### Table of maximum gap near the Fermi level and maximum atomic spin moment for point defects in crystals that contain oxygen

This table gives the maximum gap near the Fermi level and maximum atomic spin moment for 7 point defects in crystals that contain oxygen. The values come from calculations with PBEsol+D3(BJ), done in VASP. The structures used here come from an earlier relaxation with PBEsol.

```json
[
  {"crystal": "GeO2", "crystal structure": "Pnnm", "defect": "N-doped, −1% biaxial strain in the (100) plane, cell of 24 atoms", "max. gap near the Fermi level (eV)": 0.859, "max. spin moment of an atom (μB)": 0.6},
  {"crystal": "Rb2IBrO6", "crystal structure": "R3m", "defect": "16.7% N", "max. gap near the Fermi level (eV)": 2.063, "max. spin moment of an atom (μB)": 0.5},
  {"crystal": "ZnIn4CdO8", "crystal structure": "F-43m", "defect": "N-doped, cell of 28 atoms", "max. gap near the Fermi level (eV)": 0.468, "max. spin moment of an atom (μB)": 0.4},
  {"crystal": "Al2Cd3SnO8", "crystal structure": "Cm", "defect": "Cd vacancy (site 2 of 3), cell of 27 atoms", "max. gap near the Fermi level (eV)": 0.948, "max. spin moment of an atom (μB)": 0.2},
  {"crystal": "Al2GaInO6", "crystal structure": "Cm", "defect": "Pb-doped, cell of 40 atoms", "max. gap near the Fermi level (eV)": 1.382, "max. spin moment of an atom (μB)": 0.2},
  {"crystal": "ZnO", "crystal structure": "P4_2/mnm", "defect": "P-doped, cell of 32 atoms", "max. gap near the Fermi level (eV)": 0.278, "max. spin moment of an atom (μB)": 0.2},
  {"crystal": "La2O3", "crystal structure": "C2/m", "defect": "25% Ba, −4.5% biaxial strain in the (11-20) plane", "max. gap near the Fermi level (eV)": 3.411, "max. spin moment of an atom (μB)": 0.2}
]
```

The maximum gap near the Fermi level is largest for La2O3 with 25% Ba, with 3.411 eV. It is smallest for P-doped ZnO, with 0.278 eV. The maximum gap near the Fermi level does not follow the maximum atomic spin moment in any clear way in this table.